All 10 films with (110) faces in the table were calculated in CP2K 2026.2 with LDA, and the mean nearest-neighbour distance and electron affinity given are the resulting values.

| crystal | crystal structure | film | mean nearest-neighbour distance (Å) | electron affinity (eV) |
|---|---|---|---|---|
| CaCl2(110) | fluorite | 9.4 Å | 2.72 | 2.0 |
| GaSb(110) | zinc blende | 13.0 Å | 2.61 | 4.2 |
| InBi(110) | zinc blende | 11.8 Å | 2.86 | 4.3 |
| InAs(110) | zinc blende | 10.8 Å | 2.61 | 4.3 |
| GaN(110) | zinc blende | 8.0 Å | 1.89 | 4.5 |
| CdSe(110) | zinc blende | 10.8 Å | 2.58 | 4.5 |
| BAs(110) | zinc blende | 16.9 Å | 2.03 | 4.9 |
| GaP(110) | zinc blende | 5.8 Å | 2.32 | 5.3 |
| Ti3Sn3Se2S10(110) | – | 8 Å, Se at the surface | 2.38 | 5.7 |
| TiO2(110) | rutile | 9.7 Å | 1.87 | 6.4 |

The electron affinity ranges from 2.0 eV for CaCl2(110) up to 6.4 eV for TiO2(110). On the whole, crystals with a larger mean nearest-neighbour distance have a smaller electron affinity, though the trend is not strict. This does not hold for Ti3Sn3Se2S10(110) and GaN(110). The mean nearest-neighbour distance of Ti3Sn3Se2S10(110) is larger (2.38 Å against 1.89 Å), but its electron affinity of 5.7 eV is larger than the 4.5 eV of GaN(110). The mean nearest-neighbour distance of GaN(110) and of TiO2(110) is nearly identical, at 1.89 Å and 1.87 Å, yet the electron affinity is 4.5 eV for GaN(110) and 6.4 eV for TiO2(110).